# Table of volume per atom and density for crystals that contain aluminium

Calculations with PET-MAD-S 1.6, performed in UPET, yield the volume per atom and density of the 9 crystals that contain aluminium listed below. Mean atomic masses are included for reference. They are fixed by the formula and are not calculated quantities.

| crystal | volume per atom (Å³) | density (g/cm³) | mean atomic mass (u) |
|---|---|---|---|
| AlGa3InP5 (R3m) | 21.36 | 3.932 | 50.58 |
| Al3S4 (Fd-3m) | 18.20 | 2.727 | 29.88 |
| Al4As3PO16 (I-4) | 16.22 | 2.643 | 25.82 |
| AlW (Cmmm) | 15.17 | 11.537 | 105.41 |
| InAlN2 (Cm) | 12.78 | 5.516 | 42.45 |
| Na2AlGaF8 (Amm2) | 12.36 | 3.299 | 24.56 |
| Sc3AlInN5 (R3m) | 10.93 | 5.265 | 34.67 |
| Al2GaN3 (I-4m2) | 10.75 | 4.265 | 27.62 |
| ScAl2InO6 (P-3m1) | 10.61 | 4.847 | 30.97 |

The density and the mean atomic mass tend to rise together across the table. An exception is Sc3AlInN5 compared with AlGa3InP5. Although Sc3AlInN5 has the higher density, 5.265 g/cm³ against 3.932 g/cm³, its mean atomic mass of 34.67 u is lower than the 50.58 u of AlGa3InP5. The lower density of AlGa3InP5 follows from the space its atoms take up. Its volume per atom is 21.36 Å³, against 10.93 Å³ for Sc3AlInN5, and this outweighs the greater mean atomic mass of AlGa3InP5. The highest density in the table belongs to AlW, with 11.537 g/cm³, and the lowest to Al4As3PO16, with 2.643 g/cm³.